## Surface energy and mean nearest-neighbour distance of films that contain titanium

The table below lists the surface energy and mean nearest-neighbour distance of 16 films that contain titanium, all calculated with PET-MAD-S 1.6 in UPET.

| crystal | crystal structure | film | surface energy (J/m²) | mean nearest-neighbour distance (Å) |
|---|---|---|---|---|
| TiS2(010) | Pca2_1 | 11.8 Å | 0.26 | 2.360 |
| TiSnS4(110) | Imma | 10.0 Å | 0.42 | 2.387 |
| TiO2(010) | Pbca | 13.8 Å | 1.18 | 1.863 |
| SrCaTi2O6(100) | I-42m | 8.1 Å | 1.20 | 1.986 |
| TiNb4N5(110) | I4/mmm | 6.6 Å | 1.22 | 2.107 |
| TiNbCN(110) | P4/mmm | 6.6 Å | 1.39 | 2.120 |
| ZrHfTiN3(010) | Imm2 | 4.4 Å | 1.50 | 2.162 |
| TiTaNbC3(110) | I4mm | 6.7 Å | 1.72 | 2.141 |
| Ti2GeO6(001) | C2 | 17.8 Å | 1.76 | 1.744 |
| TiPt(100) | Pmma | 4.6 Å | 1.76 | 2.591 |
| TiSi2(100) | Fddd | 4.7 Å | 2.09 | 2.409 |
| HfTiSi4(110) | F222 | 6.3 Å | 2.29 | 2.490 |
| TiNb2MoN4(11-20) | P-6m2 | 4.4 Å | 2.77 | 2.045 |
| Ti2N(001) | rutile | 6.0 Å | 2.94 | 1.975 |
| TiNbC(11-20) | P3m1 | 6.1 Å | 3.23 | 2.067 |
| TiW2(100) | Fmmm | 4.7 Å | 3.52 | 2.647 |

No crystal here has a mean nearest-neighbour distance above that of TiW2(100), 2.647 Å, and none falls below that of Ti2GeO6(001), 1.744 Å. Knowing the surface energy of a crystal here tells us little about its mean nearest-neighbour distance.